The mean nearest-neighbour distance, maximum zone-centre phonon frequency without LO shift and formation energy were calculated for 19 crystals that contain cobalt. The method is MACE-MPA-0. The program is MACE 0.3.16.

```
crystal,structure,mean nearest-neighbour distance (Å),"max. phonon at Γ, no LO shift (cm⁻¹)",formation energy (eV/atom)
Co3Cu2,Immm,2.4488,234.43,0.0908
Mn2AlCo,F-43m,2.4775,277.49,-0.2501
Ta3Co3SiGe2,P-6,2.4373,386.45,-0.4392
LaCoSb3,C2/m,2.5860,223.95,-0.4013
CoNiMo2,P3m1,2.5460,201.79,0.2268
Co4Pd,Immm,2.4361,228.74,0.0526
Co7Si4,P-6m2,2.2948,414.41,-0.3721
CoCuSi2,Pmn2_1,2.2809,344.88,-0.2342
Co4IrSi10,I4/mmm,2.3357,368.28,-0.4883
CoSiGe,P6_3/mmc,2.4161,329.13,0.2000
Co2Pd3Si10,I4/mmm,2.4160,352.62,-0.3030
CoNiRu2,Pmmm,2.5859,213.95,0.1819
Zr3Co2Ni2Si5,Pmm2,2.4307,325.64,-0.5018
MnCo2Ni2CuPt2,P4/mmm,2.5448,241.62,-0.0593
Fe3CoNiPt,Amm2,2.5481,224.44,-0.0828
CoNiSi4Ge2,Pm,2.3192,353.61,-0.0961
Co5Pd2,C2/m,2.4833,239.94,0.0537
SrYCo4C4,F222,2.0787,684.09,-0.0966
Co10NiCu,P3m1,2.4653,259.92,0.0192
```

- The mean nearest-neighbour distance is largest for LaCoSb3 (2.5860 Å) and smallest for SrYCo4C4 (2.0787 Å).
- Crystals with a higher maximum zone-centre phonon frequency without LO shift mostly have a smaller mean nearest-neighbour distance.
- Mn2AlCo is an exception. Its maximum zone-centre phonon frequency without LO shift is higher than that of Co4Pd (277.49 cm⁻¹ against 228.74 cm⁻¹). But its mean nearest-neighbour distance is larger: 2.4775 Å against 2.4361 Å.
- Ta3Co3SiGe2 and CoCuSi2 are another exception. Ta3Co3SiGe2 has the higher maximum zone-centre phonon frequency without LO shift (386.45 cm⁻¹ against 344.88 cm⁻¹), but its mean nearest-neighbour distance is larger: 2.4373 Å against 2.2809 Å.